The volume per atom and minimum direct gap below were calculated for 10 crystals of three elements with LDA, using the unnamed code. Mean atomic mass comes from the formula, not from the calculations. LDA usually gives volumes slightly smaller than measured, and so densities slightly too high.

| crystal | structure | volume per atom (Å³) | minimum direct gap (eV) | mean atomic mass (u) |
|---|---|---|---|---|
| Zr3HfSe8 | P-4m2 | 22.64 | 0.20 | 90.33 |
| Hf5GeN8 | I-4 | 12.40 | 1.65 | 76.94 |
| Y2Pt2O7 | Fd-3m | 11.55 | 1.91 | 61.82 |
| Rb2PdC2 | P-3m1 | 24.39 | 1.52 | 60.28 |
| Y2Hf2O7 | Fd-3m | 12.47 | 2.96 | 58.80 |
| AgNO3 | R-3c | 11.83 | 1.52 | 33.97 |
| NaNbO3 | R3c | 11.50 | 2.77 | 32.78 |
| TiZnO3 | R-3 | 9.89 | 3.08 | 32.25 |
| SiGeO4 | P-6m2 | 18.49 | 4.31 | 27.45 |
| TiSiO4 | P-6m2 | 20.06 | 4.05 | 23.32 |

Crystals with a higher mean atomic mass mostly have a smaller minimum direct gap. Compare Y2Pt2O7 with AgNO3. With 61.82 u, Y2Pt2O7 has the higher mean atomic mass (against 33.97 u), yet its minimum direct gap of 1.91 eV is larger than the 1.52 eV of AgNO3. The 7 crystals that contain oxygen have a mean minimum direct gap of 2.94 eV. The others average 1.12 eV. The largest minimum direct gap belongs to SiGeO4 (4.31 eV), the smallest to Zr3HfSe8 (0.20 eV).